**Calculated shear modulus, bulk modulus and mean nearest-neighbour distance for crystals that contain phosphorus**

The table below holds shear modulus, bulk modulus and mean nearest-neighbour distance for 10 crystals that contain phosphorus. All values were calculated with GFN1-xTB using tblite 0.8.0.

| crystal | structure | shear modulus (GPa) | bulk modulus (GPa) | mean nearest-neighbour distance (Å) |
|---|---|---|---|---|
| AlIn6As3P4 | R3m | 19.5 | 61 | 2.5462 |
| Al5GaAs5P | Pm | 30.1 | 66 | 2.4051 |
| Al3As2P | P3m1 | 31.1 | 68 | 2.3939 |
| Al3As2P | C222 | 31.6 | 69 | 2.3876 |
| Ga6In2SbAsP6 | P1 | 31.8 | 69 | 2.4433 |
| Al2GaInP4 | R3m | 33.1 | 70 | 2.4143 |
| AlGaInP3 | Pm | 33.1 | 71 | 2.4200 |
| Al4GaInP6 | C222 | 34.6 | 71 | 2.4168 |
| Al2Ga2BP5 | R3m | 38.7 | 81 | 2.2936 |
| Al4AsP3 | Pm-3m | 41.5 | 90 | 2.5690 |

In most rows a higher shear modulus goes with a higher bulk modulus.